### Computed linear thermal expansion coefficient at 300 K and elastic constant C12 across crystals of space group I4/mmm

The table below lists the calculated linear thermal expansion coefficient at 300 K and elastic constant C12 of 15 crystals of space group I4/mmm. All values were obtained with PET-OMAD-S in UPET.

| crystal | linear thermal expansion at 300 K (×10⁻⁶/K) | C12 (GPa) |
|---|---|---|
| ZrTi2C3 | 6.40 | 169.9 |
| CaRu2As2 | 12.92 | 71.8 |
| ZrFe2Si2 | 8.00 | 116.8 |
| CaRh2P2 | 11.40 | 94.5 |
| BaFe2P2 | 15.23 | 61.1 |
| Zr2HfN3 | 6.71 | 221.1 |
| SrCd2Si2 | 22.62 | 33.4 |
| TaSi2 | 8.40 | 142.5 |
| TlPd3 | 12.84 | 109.8 |
| Ti2VC3 | 6.38 | 185.9 |
| Al3W2 | 7.72 | 175.8 |
| NbPd3 | 10.71 | 175.1 |
| SrPd2Si2 | 14.27 | 54.3 |
| LaC2 | 16.79 | 109.8 |
| ScAu2 | 12.51 | 122.3 |

Among these crystals, Zr2HfN3 has the highest elastic constant C12 (221.1 GPa), while SrCd2Si2 has the lowest (33.4 GPa). There is a general tendency for the linear thermal expansion coefficient at 300 K to be smaller in crystals whose elastic constant C12 is higher. Not every pair follows the rule. For LaC2 the elastic constant C12 is 109.8 GPa and for CaRu2As2 it is 71.8 GPa, yet the linear thermal expansion coefficient at 300 K of LaC2 (16.79 ×10⁻⁶/K) is larger than that of CaRu2As2 (12.92 ×10⁻⁶/K). Crystals that contain zirconium, of which there are 3, show a mean elastic constant C12 of 169.3 GPa, while the other crystals average 111.4 GPa.